Listed below are 10 point defects in crystals that contain molybdenum and their distance to the site's neighbours, change in volume per atom and density of states near the Fermi level, each computed in GPAW 26.7.0 with PBEsol.

```
crystal,crystal structure,defect,mean distance to neighbours (Å),change in volume (%),DOS within 0.4 eV of the Fermi level (states/eV per atom)
NbMo,CsCl type,25% Hf,2.780,1.718,0.96
WMoSi4,Cmme,12.5% Ge,2.638,1.436,0.14
Mo5Si3,I4/mcm,16.7% In,2.674,4.225,0.60
W7Mo,P-4m2,14.3% Zr,2.956,3.130,0.62
Ta3Al2Mo3C4,P3m1,16.7% Nb,2.174,0.715,0.40
NbWMo,P3m1,25% Ag,2.794,0.820,0.72
AlWMo2,Heusler,25% Hg,2.780,1.909,0.79
WMoSi2Ge2,P4mm,12.5% Ga,2.668,0.100,0.21
WMoC2,Pmm2,12.5% P,2.305,4.981,0.19
W2Mo3N5,P-6m2,25% Hf,2.294,1.485,0.48
```

Of the crystals listed, NbMo with 25% Hf has the highest density of states near the Fermi level, 0.96 states/eV per atom, and WMoSi4 with 12.5% Ge has the lowest density of states near the Fermi level, 0.14 states/eV per atom. A broad positive relation between density of states near the Fermi level and distance to the site's neighbours is observed: a higher density of states near the Fermi level mostly goes with a larger distance to the site's neighbours. Compare Ta3Al2Mo3C4 with 16.7% Nb and WMoSi4 with 12.5% Ge: the density of states near the Fermi level is higher for Ta3Al2Mo3C4 with 16.7% Nb (0.40 states/eV per atom against 0.14 states/eV per atom), whereas the distance to the site's neighbours of Ta3Al2Mo3C4 with 16.7% Nb is smaller (2.174 Å against 2.638 Å). This does not follow the tendency. The mean density of states near the Fermi level is 0.32 states/eV per atom among the 3 crystals that contain silicon and 0.59 states/eV per atom among those that do not.